Density, density of states near the Fermi level and mean nearest-neighbour distance of selected crystals that contain mercury

For 13 crystals that contain mercury, the density, density of states near the Fermi level and mean nearest-neighbour distance given below were computed with VASP 6.6.1 at the r2SCAN+rVV10 level.

| crystal | density (g/cm³) | DOS within 0.2 eV of the Fermi level (states/eV per atom) | mean nearest-neighbour distance (Å) |
|---|---|---|---|
| LiHg3O2 (R-3m) | 9.126 | 0.2 | 2.04 |
| NiHg4 (Im-3m) | 12.846 | 0.2 | 2.62 |
| HgSnSe2 (P-6m2) | 5.671 | 0.2 | 2.67 |
| HgPbSe2 (P-6m2) | 6.589 | 0.1 | 2.70 |
| HgSnTeSe (P-6m2) | 6.768 | 0.3 | 2.76 |
| HgAsSe2 (R-3m) | 7.878 | 0.4 | 2.79 |
| HgPd3 (Cu3Au type) | 13.472 | 0.9 | 2.83 |
| Li3Hg (Cu3Au type) | 5.347 | 0.3 | 2.90 |
| Ag3Hg (Cu3Au type) | 12.069 | 0.2 | 2.94 |
| Hg2Sn (antifluorite) | 10.411 | 0.3 | 3.00 |
| HgTe (NiAs type) | 9.608 | 0.4 | 3.05 |
| HgCl (CsCl type) | 8.553 | 0.9 | 3.10 |
| ZrHg3 (Cu3Au type) | 13.531 | 0.8 | 3.11 |

Among the crystals considered, ZrHg3 has the largest mean nearest-neighbour distance (3.11 Å), while LiHg3O2 has the smallest (2.04 Å). A larger mean nearest-neighbour distance is, for the most part, accompanied by a higher density of states near the Fermi level.

This tendency is not without exceptions. Although Ag3Hg has the larger mean nearest-neighbour distance (2.94 Å against 2.76 Å for HgSnTeSe), its density of states near the Fermi level of 0.2 states/eV per atom is lower than that of HgSnTeSe, 0.3 states/eV per atom. The comparison of HgAsSe2 with HgPd3 is instructive: the mean nearest-neighbour distance is practically equal (2.79 Å versus 2.83 Å), while the density of states near the Fermi level differs clearly (0.4 states/eV per atom versus 0.9 states/eV per atom).